### Ionisation energy, minimum direct gap and electron affinity across sheets that contain oxygen

For 8 sheets that contain oxygen, we calculated the ionisation energy, minimum direct gap and electron affinity. The calculations used LDA and were carried out in GPAW 26.7.0. A separate method, r2SCAN+rVV10, was used to relax the structures first.

| crystal | form | ionisation energy (eV) | minimum direct gap (eV) | electron affinity (eV) |
|---|---|---|---|---|
| B2O3 | single layer | 7.4 | 5.780 | 2.3 |
| SnPHO3 | single layer | 6.2 | 4.101 | 2.2 |
| HfSnO3 | single layer | 5.7 | 3.757 | 2.3 |
| SnO | single layer | 5.7 | 2.844 | 3.1 |
| MoO3 | 2 layers | 8.7 | 2.650 | 7.0 |
| PbO | 2 layers | 5.1 | 2.590 | 2.7 |
| CdH2O2 | 4 layers | 4.4 | 1.738 | 2.7 |
| GeO | 5 layers | 5.1 | 1.197 | 4.2 |

Look down the table, and a pattern appears. A larger minimum direct gap generally goes with a smaller electron affinity. MoO3 and CdH2O2 break the pattern. The minimum direct gap of MoO3, 2.650 eV, is larger than the 1.738 eV of CdH2O2. Even so, its electron affinity is larger: 7.0 eV against 2.7 eV. The electron affinity is largest for MoO3 (7.0 eV) and smallest for SnPHO3 (2.2 eV).